## Calculated density and maximum atomic spin moment of crystals that contain vanadium

For 14 crystals that contain vanadium, the table gives the density and maximum atomic spin moment as obtained from r2SCAN calculations carried out with VASP.

| crystal | density (g/cm³) | max. spin moment of an atom (μB) |
|---|---|---|
| VPtSi (half-Heusler) | 9.36 | 1.114 |
| VPb2O4 (I4/mmm) | 9.26 | 1.065 |
| BaSrHfVO6 (F-43m) | 7.08 | 1.001 |
| V3Ge (P6_3/mmc) | 6.91 | 0.321 |
| VCrO3 (R3c) | 5.03 | 2.967 |
| V2WMoO10 (P-4) | 4.82 | 0.980 |
| TiVP2 (Imm2) | 4.63 | 0.601 |
| TiV3O8 (Immm) | 4.57 | 1.106 |
| TiVO4 (Pnc2) | 4.52 | 1.021 |
| Cs2V2I3Br3 (P-3m1) | 4.42 | 2.664 |
| VO2 (Fd-3m) | 4.08 | 1.030 |
| Y3VO6 (P-62m) | 4.05 | 1.778 |
| VNiO3 (Cmcm) | 3.85 | 1.652 |
| LiVPO5 (Pnma) | 3.37 | 1.014 |

The highest density in the table belongs to VPtSi (9.36 g/cm³), the lowest to LiVPO5 (3.37 g/cm³). No clear trend links the density to the maximum atomic spin moment among the entries listed.